## Crystals of space group P4mm that contain antimony and their lattice parameter a and formation energy

Set out below are the lattice parameter a and formation energy of 15 crystals of space group P4mm that contain antimony. Every value was calculated with the unnamed code, using PBEsol.

```json
[
  {"crystal": "Ag3Ir3Sb2", "a (Å)": 4.0582, "formation energy (eV/atom)": 0.189},
  {"crystal": "Co3Au3Sb2", "a (Å)": 3.9567, "formation energy (eV/atom)": 0.163},
  {"crystal": "Co3Ag3Sb2", "a (Å)": 3.9555, "formation energy (eV/atom)": 0.161},
  {"crystal": "Fe3Ag3Sb2", "a (Å)": 3.9692, "formation energy (eV/atom)": 0.147},
  {"crystal": "Co3Cu3Sb2", "a (Å)": 3.7399, "formation energy (eV/atom)": 0.099},
  {"crystal": "Ni3Ag3Sb2", "a (Å)": 3.9553, "formation energy (eV/atom)": 0.030},
  {"crystal": "Ag3Rh3Sb2", "a (Å)": 4.0227, "formation energy (eV/atom)": -0.060},
  {"crystal": "Zn2Ni2SbAs", "a (Å)": 3.5694, "formation energy (eV/atom)": -0.134},
  {"crystal": "LaYCu2Sb4", "a (Å)": 4.2909, "formation energy (eV/atom)": -0.710},
  {"crystal": "NiSbO3", "a (Å)": 3.6729, "formation energy (eV/atom)": -0.923},
  {"crystal": "CoSbO3", "a (Å)": 3.6419, "formation energy (eV/atom)": -0.998},
  {"crystal": "FeSbO3", "a (Å)": 3.6363, "formation energy (eV/atom)": -1.156},
  {"crystal": "LaAg2SbSe2O2", "a (Å)": 3.9860, "formation energy (eV/atom)": -1.292},
  {"crystal": "CrSbO3", "a (Å)": 3.7918, "formation energy (eV/atom)": -1.462},
  {"crystal": "Th2SbIO2", "a (Å)": 4.1298, "formation energy (eV/atom)": -2.495}
]
```

The lattice parameter a ranges from 3.5694 Å for Zn2Ni2SbAs to 4.2909 Å for LaYCu2Sb4. One looks in vain here for a systematic link between the lattice parameter a and the formation energy. Although the lattice parameter a of Fe3Ag3Sb2, 3.9692 Å, is close to that of LaAg2SbSe2O2, 3.9860 Å, their formation energies differ markedly, at 0.147 eV/atom and -1.292 eV/atom.